Calculations with PBE+D3(BJ) in GPAW give the ionisation energy, electron affinity and minimum direct gap of the 9 films with (010) faces listed in the table below. Before these calculations were made, the structures were relaxed with PBE, a different method.

```json
[
  {"crystal": "Cu2ICl(010)", "crystal structure": "Pmc2_1", "film": "21.0 Å", "ionisation energy (eV)": 4.17, "electron affinity (eV)": 3.537, "minimum direct gap (eV)": 0.6},
  {"crystal": "BiSb3Te3Se3(010)", "crystal structure": "Cm", "film": "4.2 Å", "ionisation energy (eV)": 4.69, "electron affinity (eV)": 3.164, "minimum direct gap (eV)": 1.6},
  {"crystal": "B2AsN(010)", "crystal structure": "C2/m", "film": "6.6 Å", "ionisation energy (eV)": 4.82, "electron affinity (eV)": 4.520, "minimum direct gap (eV)": 0.3},
  {"crystal": "Hg3TeSe2(010)", "crystal structure": "Imm2", "film": "6.8 Å", "ionisation energy (eV)": 5.08, "electron affinity (eV)": 4.513, "minimum direct gap (eV)": 0.6},
  {"crystal": "Ga6As5P(010)", "crystal structure": "Cm", "film": "6.1 Å", "ionisation energy (eV)": 5.11, "electron affinity (eV)": 4.708, "minimum direct gap (eV)": 0.8},
  {"crystal": "Al4SbAsP2(010)", "crystal structure": "Cm", "film": "10.1 Å", "ionisation energy (eV)": 5.23, "electron affinity (eV)": 4.522, "minimum direct gap (eV)": 0.9},
  {"crystal": "SnSiO4(010)", "crystal structure": "Cmmm", "film": "13.0 Å", "ionisation energy (eV)": 7.15, "electron affinity (eV)": 5.865, "minimum direct gap (eV)": 1.3},
  {"crystal": "Al2O3(010)", "crystal structure": "Pnnm", "film": "9.7 Å", "ionisation energy (eV)": 7.38, "electron affinity (eV)": 4.143, "minimum direct gap (eV)": 3.2},
  {"crystal": "GeSnO4(010)", "crystal structure": "P2_1/c", "film": "9.4 Å", "ionisation energy (eV)": 7.97, "electron affinity (eV)": 6.468, "minimum direct gap (eV)": 1.5}
]
```

A larger electron affinity mostly goes together with a higher ionisation energy in this table, although some crystals depart from this. Compare Ga6As5P(010) with Al2O3(010). The electron affinity is 4.708 eV for Ga6As5P(010) and 4.143 eV for Al2O3(010), so that of Ga6As5P(010) is larger. Even so, the ionisation energy of Ga6As5P(010), 5.11 eV, is lower than that of Al2O3(010), 7.38 eV.

Of all the crystals in the table, GeSnO4(010) has the highest ionisation energy, 7.97 eV, and Cu2ICl(010) the lowest, 4.17 eV. Among the 3 crystals that contain oxygen, the mean ionisation energy is 7.50 eV. The remaining crystals have a mean of 4.85 eV.